For 7 crystals that contain gallium, minimum direct gaps were calculated with G0W0@PBE, using VASP. The results are tabulated below. Before this step, each structure was relaxed with r2SCAN. Atomic masses were taken from the formulas. They are not calculation output.

| crystal | structure | mean atomic mass (u) | minimum direct gap (eV) |
|---|---|---|---|
| Al3GaO6 | R-3 | 25 | 7.574 |
| Al2GaInN4 | Pm | 37 | 2.782 |
| SrGaSiH | P3m1 | 47 | 1.657 |
| GaInCu2O4 | P-3m1 | 47 | 2.314 |
| Al2GaAs3 | P3m1 | 58 | 1.913 |
| Al2Ga3InAs6 | P3m1 | 69 | 1.044 |
| GaAlSb2 | P3m1 | 85 | 0.713 |

The largest minimum direct gap in the table belongs to Al3GaO6 (7.574 eV), the smallest to GaAlSb2 (0.713 eV). A higher mean atomic mass generally goes with a smaller minimum direct gap, though not in every case. An exception: Al2GaAs3 has a higher mean atomic mass than SrGaSiH (58 u, 47 u), while its minimum direct gap of 1.913 eV is larger than the 1.657 eV of SrGaSiH.